The entries in the table are the density and volume per atom of 9 crystals of space group P3m1 that contain tellurium, computed with PET-MAD-S 1.6+D3(BJ) in UPET. Unlike the other columns, the mean atomic mass needs no calculation. It is fixed by the formula alone.

| crystal | density (g/cm³) | mean atomic mass (u) | volume per atom (Å³) |
|---|---|---|---|
| LaGaTe3 | 5.525 | 118.29 | 35.6 |
| MgCdTe2 | 4.810 | 97.98 | 33.8 |
| Bi2TeSe | 8.042 | 156.13 | 32.2 |
| HgZnTe2 | 6.911 | 130.29 | 31.3 |
| AlIn3TeSe3 | 5.205 | 91.99 | 29.4 |
| Cd4Pb2TeS5 | 5.472 | 96.00 | 29.1 |
| In4TeSeS2 | 5.232 | 91.25 | 29.0 |
| Ga4TeSe2S | 4.962 | 74.56 | 25.0 |
| MoTeSe | 7.273 | 100.84 | 23.0 |

The density ranges from 4.810 g/cm³ for MgCdTe2 to 8.042 g/cm³ for Bi2TeSe. The mean atomic mass and the density go roughly hand in hand: a higher mean atomic mass usually comes with a higher density.

MgCdTe2 and In4TeSeS2 show that the rule can fail. The mean atomic mass is higher for MgCdTe2 (97.98 u) than for In4TeSeS2 (91.25 u), whereas the density is lower for MgCdTe2 (4.810 g/cm³) than for In4TeSeS2 (5.232 g/cm³). The lower density of MgCdTe2 compared with In4TeSeS2 may seem surprising, given that its atoms are heavier on average. The explanation lies entirely in the volume per atom, which is 33.8 Å³ for MgCdTe2 and only 29.0 Å³ for In4TeSeS2. Density is mean atomic mass over this volume, and here the difference in volume wins. Averaged over the 3 crystals that contain sulfur, the density is 5.222 g/cm³. For the remaining crystals the mean is 6.294 g/cm³.